### Calculated Debye temperature, density and elastic constant C44 for crystals that contain tin

This brief covers 9 crystals that contain tin. Their Debye temperature, density and elastic constant C44 were calculated with GFN1-xTB, run in tblite 0.8.0.

| crystal | structure | elastic Debye temperature (K) | density (g/cm³) | C44 (GPa) |
|---|---|---|---|---|
| GeSnC12 | R3m | 987 | 5.31 | 95 |
| Si2GeSn3 | I-4m2 | 233 | 4.84 | 26 |
| SiGe4Sn | P3m1 | 276 | 4.82 | 28 |
| Si7Ge2Sn7 | P3m1 | 219 | 4.53 | 12 |
| Si2Ge3Sn | I-4m2 | 306 | 4.43 | 36 |
| SiSn | P6_3mc | 237 | 4.43 | 19 |
| Si6SnPb | P-42m | 302 | 4.07 | 33 |
| Si2Sn | P3m1 | 318 | 3.84 | 25 |
| TiSi8SnC10 | R3m | 799 | 3.70 | 80 |

GeSnC12 has the highest Debye temperature (987 K), while Si7Ge2Sn7 has the lowest Debye temperature (219 K). On the whole, the Debye temperature rises with the elastic constant C44. SiGe4Sn and Si2Sn run against this: SiGe4Sn has the higher elastic constant C44 (28 GPa against 25 GPa), yet its Debye temperature is lower, 276 K against 318 K.